**Computed ionisation energy, minimum direct gap and electron affinity for a set of films with (10-10) faces**

The following table gives 8 films with (10-10) faces together with their ionisation energy, minimum direct gap and electron affinity, as obtained from PBE+D3(BJ) calculations run in SIESTA. Before these calculations, the structures had been relaxed with another method, PBEsol.

| crystal | crystal structure | film | ionisation energy (eV) | minimum direct gap (eV) | electron affinity (eV) |
|---|---|---|---|---|---|
| ZnTe(10-10) | wurtzite | 3.7 Å | 5.23 | 2.641 | 2.59 |
| GaSb(10-10) | wurtzite | 3.7 Å | 4.79 | 1.684 | 3.48 |
| AlP(10-10) | wurtzite | 10.0 Å | 5.59 | 1.939 | 3.76 |
| In6SbAs2P3(10-10) | P31m | 12.8 Å | 4.82 | 1.020 | 3.80 |
| AlInCu2O4(10-10) | P-3m1 | 5.3 Å | 5.00 | 1.303 | 4.23 |
| CdSe(10-10) | wurtzite | 11.2 Å | 5.73 | 1.389 | 4.34 |
| GaInO3(10-10) | P6_3/mmc | 8.6 Å | 6.01 | 1.325 | 4.83 |
| CdO(10-10) | wurtzite | 12.6 Å | 5.55 | 0.340 | 5.21 |

The minimum direct gap ranges from 0.340 eV for CdO(10-10) up to 2.641 eV for ZnTe(10-10). A larger minimum direct gap and a smaller electron affinity tend to go together in these crystals, even if not every crystal fits the pattern. One exception is worth pointing out: CdSe(10-10) has a larger minimum direct gap than In6SbAs2P3(10-10) (1.389 eV against 1.020 eV), but its electron affinity is larger, 4.34 eV compared with 3.80 eV. If we separate out the 3 crystals that contain oxygen, their minimum direct gap averages 0.989 eV, against 1.735 eV for the others.